### Gallium vacancies in crystals that contain selenium: calculated outward shift of the neighbours and maximum gap near the Fermi level

Below are 8 gallium vacancies in crystals that contain selenium. For each one, GPAW calculations at the PBE+D3(BJ) level give the outward shift of the neighbours and maximum gap near the Fermi level shown.

| crystal | crystal structure | defect | mean outward shift of neighbours (Å) | max. gap near the Fermi level (eV) |
|---|---|---|---|---|
| Ga2TeSe | P-6m2 | Ga vacancy (next to 1 Ga and 3 Se), cell of 31 atoms | -0.53 | 0.227 |
| Ga2SeS | P-3m1 | Ga vacancy (site 4 of 4), cell of 47 atoms | -0.65 | 0.346 |
| Ga3InSe4 | P3m1 | Ga vacancy (site 3 of 3), cell of 31 atoms | -0.44 | 0.432 |
| Ga4TeSe3 | P3m1 | Ga vacancy (site 1 of 4), cell of 31 atoms | -0.51 | 0.542 |
| GaSe | P-6m2 | Ga vacancy (site 2 of 2), −0.75% biaxial strain in the (0001) plane, cell of 31 atoms | -0.47 | 0.566 |
| Ga4TeSe2S | P3m1 | Ga vacancy (site 4 of 4), cell of 31 atoms | -0.22 | 0.780 |
| Ga6TeSe5 | Cm | Ga vacancy (site 6 of 6), cell of 35 atoms | -0.34 | 0.875 |
| Ga3Se2S | Cm | Ga vacancy (site 6 of 6), cell of 35 atoms | -0.30 | 1.217 |

You can see a tendency for the outward shift of the neighbours to be larger where the maximum gap near the Fermi level is larger. The Ga vacancy in Ga2SeS does not fit this tendency: its maximum gap near the Fermi level is larger than that of the Ga vacancy in Ga2TeSe (0.346 eV against 0.227 eV), yet its outward shift of the neighbours is smaller, -0.65 Å against -0.53 Å. The outward shift of the neighbours is largest for the Ga vacancy in Ga4TeSe2S, at -0.22 Å, and smallest for the Ga vacancy in Ga2SeS, at -0.65 Å.